# Point defects in crystals that contain aluminium compared by distance to the site's neighbours and change in volume per atom

This table covers 8 point defects in crystals that contain aluminium. Its columns hold the distance to the site's neighbours and change in volume per atom, which we obtain from MACE-MPA-0 calculations in MACE.

| crystal | crystal structure | defect | mean distance to neighbours (Å) | change in volume (%) |
|---|---|---|---|---|
| Al6Ag | C2/m | 4.17% Pb | 3.031 | 3.462 |
| AlCuPt2 | P4/mmm | 12.5% Ag | 2.774 | 1.271 |
| Al4CuRu | P4/mmm | 12.5% Pt | 2.624 | 0.589 |
| MnAlGe | P4/nmm | 25% Co | 2.603 | −0.565 |
| ZnAlAsSe | R3m | Sb-doped, cell of 28 atoms | 2.567 | 1.684 |
| Al2GaInN4 | P-42m | O-doped, cell of 32 atoms | 2.084 | 0.638 |
| AlP | wurtzite | C-doped, cell of 36 atoms | 2.004 | −2.555 |
| AlAs | zinc blende | C-doped, cell of 32 atoms | 2.003 | −2.999 |

On the whole, the crystals with the larger change in volume per atom also have the larger distance to the site's neighbours. Compare Sb-doped ZnAlAsSe and Al4CuRu with 12.5% Pt. The change in volume per atom of Sb-doped ZnAlAsSe is larger, 1.684 % against 0.589 %, but its distance to the site's neighbours is smaller: 2.567 Å against 2.624 Å. We find a further counterexample in O-doped Al2GaInN4 and MnAlGe with 25% Co. The change in volume per atom of O-doped Al2GaInN4 is larger (0.638 % compared with −0.565 %), but the distance to the site's neighbours of O-doped Al2GaInN4 is smaller than that of MnAlGe with 25% Co, at 2.084 Å against 2.603 Å. We find the largest change in volume per atom for Al6Ag with 4.17% Pb, at 3.462 %, and the smallest change in volume per atom for C-doped AlAs, at −2.999 %.